### Crystals that contain titanium: shear modulus, density of states near the Fermi level and electron–phonon coupling constant

Below, 10 crystals that contain titanium are listed together with their shear modulus, density of states near the Fermi level and electron–phonon coupling constant. All values were computed in the unnamed code with PBEsol.

| crystal | shear modulus (GPa) | DOS within 0.2 eV of the Fermi level (states/eV per atom) | electron–phonon coupling λ |
|---|---|---|---|
| Ti2AlB (P6_3/mmc) | 75.32 | 0.7 | 0.494 |
| TiTaW2 (Cmm2) | 75.51 | 1.1 | 1.062 |
| TiAl3 (I4/mmm) | 92.10 | 0.4 | 0.161 |
| HfTiSi (P-62m) | 94.37 | 0.5 | 0.171 |
| TiMoN (Imma) | 113.43 | 0.6 | 0.609 |
| TiNbCo6 (P-6m2) | 123.13 | 1.1 | 0.270 |
| ZrTi3N4 (Pm-3m) | 185.41 | 0.4 | 0.773 |
| Ti4CN3 (P4/mmm) | 208.10 | 0.4 | 0.601 |
| Ti2VC3 (Immm) | 210.06 | 0.3 | 0.494 |
| Ti2CN (P4/mmm) | 210.40 | 0.3 | 0.452 |

A higher density of states near the Fermi level is, for most entries, accompanied by a lower shear modulus. The trend does not hold for TiNbCo6 and TiAl3. Although the density of states near the Fermi level of TiNbCo6, 1.1 states/eV per atom, is higher than that of TiAl3, 0.4 states/eV per atom, the shear modulus of TiNbCo6 (123.13 GPa) is higher than that of TiAl3 (92.10 GPa). For the crystals that contain carbon, 3 in number, the density of states near the Fermi level averages 0.3 states/eV per atom. The others average 0.7 states/eV per atom.